Formation energy, mean nearest-neighbour distance and minimum direct gap across a set of crystals of space group Cmc2_1

The 17 crystals of space group Cmc2_1 in the following table are characterised by their formation energy, mean nearest-neighbour distance and minimum direct gap, each value being the result of a calculation with PBEsol in GPAW.

```
crystal,formation energy (eV/atom),mean nearest-neighbour distance (Å),minimum direct gap (eV)
Ag2SiTe3,-0.02,2.582,0.5
Si2P2S,-0.27,2.198,1.3
HfGeTe4,-0.47,2.730,0.2
ScIn2N3,-0.58,2.109,1.7
Si2As2O,-0.66,1.950,1.2
Na2S3,-0.70,2.417,1.3
Rb2Se3,-0.80,2.802,0.9
Mg2HgSe2S,-0.91,2.503,1.5
Mg2PbSe2S,-0.94,2.531,2.3
Mg2CdSe2S,-1.05,2.498,2.0
Mg2ZnSe2S,-1.09,2.408,2.4
GePbO2,-1.10,1.995,1.7
MgGeO2,-1.78,1.944,2.3
Ti2N2O,-1.85,1.845,2.2
B2O3,-2.46,1.429,8.7
Mg3Ti2O7,-2.92,1.938,2.9
ZrSiO4,-3.00,1.687,5.0
```

- A tendency can be seen between the two properties, in that a higher formation energy usually comes with a smaller minimum direct gap.
- A departure from this tendency is seen for ScIn2N3 and Rb2Se3. Of the two, ScIn2N3 has the higher formation energy, −0.58 eV/atom compared with −0.80 eV/atom, whereas its minimum direct gap, 1.7 eV, is larger than the 0.9 eV of Rb2Se3.
- Averaged over the 7 crystals that contain oxygen, the formation energy comes to −1.97 eV/atom, compared with −0.68 eV/atom for the remainder.